Each row holds one of 7 crystals that contain tantalum, together with its Young's modulus, longitudinal speed of sound and density. The values come from r2SCAN calculations run in the unnamed plane-wave code.

| crystal | Young's modulus (GPa) | longitudinal speed of sound (km/s) | density (g/cm³) |
|---|---|---|---|
| ZrTaNb2N4 (P-6m2) | 487 | 7.700 | 9.8 |
| Hf2TaC2N (P-3m1) | 486 | 6.358 | 13.6 |
| TaAlIr2 (P4/mmm) | 369 | 5.268 | 16.8 |
| TiTa3Al2C2 (P3m1) | 323 | 6.136 | 9.8 |
| Ti2TaRu3 (P4/mmm) | 285 | 5.973 | 10.8 |
| Mg2TaSb3O12 (Cmm2) | 265 | 7.134 | 6.4 |
| TaNb2Ru3 (P4/mmm) | 175 | 5.327 | 11.7 |

Of all entries, TaAlIr2 has the highest density (16.8 g/cm³) and Mg2TaSb3O12 the lowest (6.4 g/cm³). Sorting by longitudinal speed of sound brings out a trend: the density is mostly lower where the longitudinal speed of sound is higher, even if not in every case. One exception is Hf2TaC2N: its longitudinal speed of sound is higher than that of Ti2TaRu3 (6.358 km/s against 5.973 km/s), yet its density is higher, at 13.6 g/cm³ against 10.8 g/cm³. For TaAlIr2 the longitudinal speed of sound is 5.268 km/s, for TaNb2Ru3 it is 5.327 km/s, almost the same. The density differs clearly, with 16.8 g/cm³ for TaAlIr2 and 11.7 g/cm³ for TaNb2Ru3.